For 8 crystals that contain barium we have calculated the band gaps with WC, and the runs were done in GPAW. The results are tabulated below. Before these calculations, all structures were relaxed with r2SCAN. No calculation was needed for the mean atomic mass, which is fixed by the formula.

```
crystal,band gap (eV),mean atomic mass (u)
BaCaTi2O6 (P4mm),1.8,37
BaSrTi2O6 (P4mm),1.8,42
BaMoS4 (I4_1/a),1.0,60
Ba2ZrPbO6 (Fm-3m),2.3,67
Ba2SnPbO6 (Fm-3m),0.0,70
BaMoSe4 (I4_1/a),0.6,92
Ba2PtGe3 (P6/mmm),0.0,115
BaPtPb (P2_13),0.0,180
```

Mean atomic mass and band gap broadly run against each other here: a higher mean atomic mass usually comes with a smaller band gap. Ba2ZrPbO6 goes against this: its mean atomic mass is higher than that of BaCaTi2O6 (67 u against 37 u), yet its band gap is larger (2.3 eV against 1.8 eV). Of the crystals listed, 4 contain oxygen. Their mean band gap is 1.5 eV, whilst the others come to 0.4 eV.